Crystals that contain tungsten: Drude plasma energy and mean nearest-neighbour distance

The table lists the Drude plasma energy and mean nearest-neighbour distance of 14 crystals that contain tungsten. All values were calculated with PBEsol in the unnamed plane-wave code.

```
crystal           Drude plasma energy (eV)  mean nearest-neighbour distance (Å)
HfW2N (Cmmm)                         4.921                                 2.13
HfWN (P3m1)                          5.091                                 2.15
HfVWC3 (P3m1)                        4.584                                 2.15
ZrWN (P3m1)                          4.979                                 2.15
Ta2WCN2 (P-6m2)                      2.345                                 2.18
WP2 (C2/m)                           2.833                                 2.38
VWSi3Ge (P4mm)                       3.340                                 2.57
Ti2W2SiGe (P4mm)                     4.177                                 2.57
AgW2 (CdI2 type)                     5.675                                 2.62
AlCuWMo (F-43m)                      5.434                                 2.65
TaWMo2 (Cmm2)                        6.930                                 2.71
TiAlWMo (F-43m)                      3.678                                 2.71
NbWGe4 (P4/mmm)                      3.918                                 2.71
Pt2W (I4/mmm)                        2.435                                 2.73
```

Sorting these crystals by Drude plasma energy gives no clear pattern in the mean nearest-neighbour distance. Among these crystals, the mean nearest-neighbour distance is largest for Pt2W (2.73 Å). It is smallest for HfW2N (2.13 Å).